Crystals that contain aluminium: density, minimum direct gap, effective electron mass and effective hole mass

The table lists density, minimum direct gap, effective electron mass and effective hole mass for 13 crystals that contain aluminium. All values were calculated with PBEsol in Quantum ESPRESSO 7.5.

\begin{tabular}{lrrrrr}
\hline
crystal & structure & density (g/cm³) & minimum direct gap (eV) & electron mass (mₑ) & hole mass (mₑ) \\
\hline
Li3AlN2 & I4\_1/amd & 2.1 & 0.50 & 0.148 & 0.228 \\
AlPO4 & I-4 & 2.2 & 5.76 & 0.570 & 3.942 \\
AlGaIn2P4 & I-4 & 4.1 & 1.42 & 0.116 & 0.216 \\
Al2GaAs3 & I-4m2 & 4.2 & 1.21 & 0.093 & 0.178 \\
Al2Ga2Sb3P & P-4m2 & 4.6 & 0.64 & 0.172 & 0.131 \\
YScAl2N4 & Pmmm & 4.6 & 0.65 & 0.216 & 0.302 \\
AlGa2As3 & P6\_3mc & 4.8 & 0.70 & 0.052 & 0.134 \\
AlB4As4N & R3m & 4.8 & 0.94 & 0.410 & 0.316 \\
Sc2AlInO6 & R3 & 4.9 & 3.88 & 0.493 & 1.624 \\
AlGa2BN4 & P-42m & 5.1 & 2.88 & 0.288 & 0.608 \\
AlGa4Sb5 & I-4 & 5.3 & 0.33 & 0.021 & 0.053 \\
Al2GaInO6 & P-3m1 & 5.4 & 2.80 & 0.282 & 1.487 \\
AlTlF4 & I4/mcm & 6.2 & 4.12 & 0.537 & 1.302 \\
\hline
\end{tabular}

Across these crystals, density does not follow minimum direct gap in any clear way. Of all entries, AlTlF4 shows the highest density (6.2 g/cm³) and Li3AlN2 the lowest (2.1 g/cm³).

These results say nothing about whether each crystal can be made. A few exist only on paper.